### Minimum direct gaps of selected crystals that contain aluminium

For 17 crystals that contain aluminium I calculated minimum direct gaps with PBEsol. The runs were done in Quantum ESPRESSO, and the results are in the table. The mean atomic mass is not a calculated result. It follows directly from the formula.

| crystal | structure | mean atomic mass (u) | minimum direct gap (eV) |
|---|---|---|---|
| YAl4InN6 | Cm | 33.0 | 2.2 |
| Al3Ga2InSb6 | Cm | 88.8 | 0.5 |
| Rb2Al2Sb2O7 | P-3m1 | 44.6 | 3.6 |
| AlIn2N3 | Immm | 49.8 | 1.1 |
| AlInSn2O6 | R3 | 47.5 | 1.6 |
| Al3InAs4 | Amm2 | 61.9 | 1.1 |
| YAl3Ga2N6 | Cm | 32.8 | 2.6 |
| AlPbS2F | P4/mmm | 63.5 | 0.8 |
| Al2CdS4 | I-4 | 42.1 | 2.8 |
| Sc2Al2In3N7 | R3m | 41.9 | 2.0 |
| ZnAl2SnN4 | Pm | 36.8 | 0.8 |
| AlGa2In3P6 | Cm | 58.1 | 0.9 |
| Al3Ga2As4P | R3m | 55.1 | 1.2 |
| Al2InN3 | I4/mmm | 35.1 | 3.1 |
| Al4Sb3As | P3m1 | 68.5 | 0.3 |
| AlGaTlP3 | P3m1 | 65.7 | 0.5 |
| Ba3NbAlO7 | I4mm | 53.7 | 0.6 |

Sorting by mean atomic mass roughly reverses the order by minimum direct gap, with a higher mean atomic mass usually meaning a smaller minimum direct gap. The tendency breaks for Al3Ga2As4P and ZnAl2SnN4. Although the mean atomic mass of Al3Ga2As4P (55.1 u) is higher than that of ZnAl2SnN4 (36.8 u), the minimum direct gap of Al3Ga2As4P (1.2 eV) is larger than that of ZnAl2SnN4 (0.8 eV). Of all entries, Rb2Al2Sb2O7 has the largest minimum direct gap, at 3.6 eV. Al4Sb3As has the smallest, at 0.3 eV.